### Calculated work function, mean nearest-neighbour distance and density of states near the Fermi level for films that contain cobalt

This table gathers the work function, mean nearest-neighbour distance and density of states near the Fermi level of 8 films that contain cobalt, all computed at the PBE level with VASP 6.6.1.

```
crystal,crystal structure,film,work function (eV),mean nearest-neighbour distance (Å),DOS within 0.2 eV of the Fermi level (states/eV per atom)
Co4Pd(010),Immm,5.3 Å,4.640,2.433,1.4
CoSn2(101),I4/mcm,10.4 Å,4.263,2.638,0.8
Ta2Co(101),I4/mcm,3.9 Å,4.121,2.382,1.3
CoSi2(111),fluorite,15.5 Å,5.083,2.308,0.5
Al5Co2Rh3(100),C2/m,6.0 Å,4.540,2.484,0.6
CoNi3Si4(100),–,"8 Å, Si at the surface",5.017,2.293,0.5
CoNiAs2(11-20),–,"7 Å, Co at the surface",4.951,2.319,0.6
TiAlCo2(110),–,"8 Å, Ti at the surface",4.618,2.450,0.9
```

The table points to an inverse tendency: the work function mostly declines as the density of states near the Fermi level grows. One departure from the rule concerns Co4Pd(010) and CoSn2(101). Although Co4Pd(010) has the higher density of states near the Fermi level (1.4 states/eV per atom, compared with 0.8 states/eV per atom), its work function of 4.640 eV is larger than the 4.263 eV of CoSn2(101).